Using the unnamed code, the phonon-limited resistivity at 300 K and density of 11 crystals that contain silver were calculated with PBEsol. The results are set out in the table below.

```
crystal,structure,resistivity from phonons at 300 K (μΩ cm),density (g/cm³)
In2Ag,antifluorite,7.51,7.918
Ag3Sb,P-3m1,9.54,9.673
MgAg,CsCl type,3.79,6.195
AgAu,Pmmn,3.06,15.035
Ag3Sn,I4/mmm,9.17,10.091
MgAg3,Cu3Au type,2.97,8.515
In4AgAu,P4/mmm,8.32,9.037
InAgAuSn,P3m1,10.89,10.113
Al7Ag,Fm-3m,7.27,3.800
TiAlAg2,P4mm,17.09,7.474
AgAu3,Cu3Au type,3.04,17.192
```

The phonon-limited resistivity at 300 K and the density of these crystals do not appear to be related in any clear way. Of all the crystals listed, TiAlAg2 has the highest phonon-limited resistivity at 300 K (17.09 μΩ cm) and MgAg3 the lowest (2.97 μΩ cm).